Listed below are the band gap and estimated Vickers hardness of 6 crystals of space group I-4m2 that contain tin. All values were obtained from calculations with PBEsol in VASP 6.6.1. The band gaps given here were calculated with PBEsol and are therefore usually smaller than measured ones.

```
crystal    band gap (eV)  estimated Vickers hardness (GPa)
Ge5Sn              0.000                               5.8
Si2Sn              0.168                               6.5
Si4GeSn            0.180                               7.6
Si4SnC5            1.019                              23.4
Si3Ge5Sn2          0.000                               6.5
Si2Ge3Sn           0.152                               7.0
```

A larger band gap tends to go with a higher estimated Vickers hardness in this table. Si2Sn and Si2Ge3Sn run against this tendency. Although Si2Sn has the larger band gap (0.168 eV, compared with 0.152 eV for Si2Ge3Sn), its estimated Vickers hardness of 6.5 GPa is lower than the 7.0 GPa of Si2Ge3Sn.